For 7 crystals of three elements we give the maximum atomic spin moment and band gap. All values were computed with r2SCAN+D3(BJ) using GPAW 26.7.0.

```
crystal,structure,max. spin moment of an atom (μB),band gap (eV)
TiReS4,P-3m1,0.46,0.0
VP2S6,R3,1.34,0.0
VSnSe4,P2/m,1.40,0.0
VI2Cl2,Cmmm,1.15,0.5
CrGeTe3,R-3,3.03,0.6
CrSiTe3,R-3,3.03,0.7
Ga2NiS4,P-3m1,1.44,1.1
```

There is a general tendency for the band gap to increase with the maximum atomic spin moment. The tendency does not hold for VSnSe4 and VI2Cl2. Although VSnSe4 has the larger maximum atomic spin moment of the two (1.40 μB, 1.15 μB), its band gap of 0.0 eV is smaller than the 0.5 eV of VI2Cl2. For the 3 crystals that contain sulfur, the mean maximum atomic spin moment is 1.08 μB. The remaining crystals give 2.15 μB.